### Crystals of space group Cm that contain germanium and their calculated volume per atom and band gap

The following table gives calculated values of volume per atom and band gap for 10 crystals of space group Cm that contain germanium. The calculations were carried out in VASP at the AM05 level. No calculation was needed for the mean atomic mass, which is obtained directly from the chemical formula.

| crystal | volume per atom (Å³) | band gap (eV) | mean atomic mass (u) |
|---|---|---|---|
| W3Si5Ge | 13.52 | 0.000 | 85 |
| Ta3Si5Ge | 14.54 | 0.000 | 84 |
| WMoSi2Ge2 | 14.01 | 0.000 | 80 |
| Mo3Si5Ge | 13.44 | 0.000 | 56 |
| In2SiGeO7 | 12.54 | 2.523 | 40 |
| Si10GeSn | 21.34 | 0.383 | 39 |
| Si2GeC | 14.90 | 0.738 | 35 |
| Ga2SiGeO7 | 11.10 | 2.824 | 32 |
| Si3GeC4 | 10.76 | 2.165 | 26 |
| Al2SiGeO7 | 10.54 | 3.760 | 24 |

- As a rule, though not without exceptions, the crystals with a higher mean atomic mass are those with a smaller band gap.
- An exception to the trend appears when In2SiGeO7 is compared with Si2GeC. The mean atomic mass of In2SiGeO7, 40 u, is higher than that of Si2GeC, 35 u, and still its band gap is larger, 2.523 eV against 0.738 eV.
- For the 3 crystals that contain oxygen, the mean band gap is 3.036 eV, and for all other crystals in the table it is 0.469 eV.
- When one element is exchanged for the next one down its group, as in Al2SiGeO7 3.760 eV, Ga2SiGeO7 2.824 eV, In2SiGeO7 2.523 eV, the band gap decreases at each step.